### Calculated mean nearest-neighbour distance, surface energy and band gap across films that contain fluorine

The table below lists the mean nearest-neighbour distance, surface energy and band gap of 6 films that contain fluorine, all calculated with AM05 in SIESTA 5.4.2.

| crystal | crystal structure | film | mean nearest-neighbour distance (Å) | surface energy (J/m²) | band gap (eV) |
|---|---|---|---|---|---|
| BaIF(100) | P4/nmm | 13.8 Å | 2.919 | 0.34 | 4.185 |
| PbF2(001) | Pnma | 3.9 Å | 2.346 | 0.23 | 4.413 |
| Cd2NF(11-20) | R-3m | 6.9 Å | 2.267 | 1.09 | 0.000 |
| ZrNF(110) | half-Heusler | 5.5 Å | 2.175 | 1.18 | 2.490 |
| SrZnNF(100) | P4/nmm | 5.5 Å | 2.165 | 1.03 | 0.983 |
| MgF2(110) | rutile | 13.1 Å | 1.983 | 0.67 | 5.761 |

On the whole, surface energy and band gap pull in opposite directions here: where the surface energy is higher, the band gap is usually smaller. Exceptions exist. Take ZrNF(110): its surface energy, 1.18 J/m², is higher than that of Cd2NF(11-20), 1.09 J/m². Yet its band gap, 2.490 eV, is larger than that of Cd2NF(11-20), 0.000 eV.